Computed band gaps of crystals with the zinc-blende structure

For 15 crystals with the zinc-blende structure, the band gaps given here were computed with PBEsol+D3(BJ), using GPAW. The geometries are taken from an earlier relaxation carried out with r2SCAN. Mean atomic masses are listed for reference. They follow from the formulas rather than from the calculations.

| crystal | band gap (eV) | mean atomic mass (u) |
|---|---|---|
| GaN | 1.80 | 41.87 |
| BeSe | 3.84 | 43.99 |
| GaP | 1.49 | 50.35 |
| CuBr | 0.36 | 71.72 |
| ZnSe | 1.18 | 72.18 |
| GaAs | 0.46 | 72.32 |
| InP | 0.49 | 72.90 |
| InAs | 0.00 | 94.87 |
| CdSe | 0.45 | 95.69 |
| GaSb | 0.00 | 95.74 |
| HgS | 0.00 | 116.33 |
| InSb | 0.00 | 118.29 |
| CdTe | 0.56 | 120.00 |
| GaBi | 0.00 | 139.35 |
| HgTe | 0.00 | 164.09 |

Separating out the 3 crystals that contain selenium gives a mean band gap of 1.82 eV for that group and 0.43 eV for the remainder. Sorting the table by mean atomic mass shows the band gap changing in the opposite direction in most cases, if not in all. Among the crystals that break the pattern are CdTe and InAs, where a higher mean atomic mass for CdTe (120.00 u against 94.87 u) goes with a larger band gap (0.56 eV against 0.00 eV).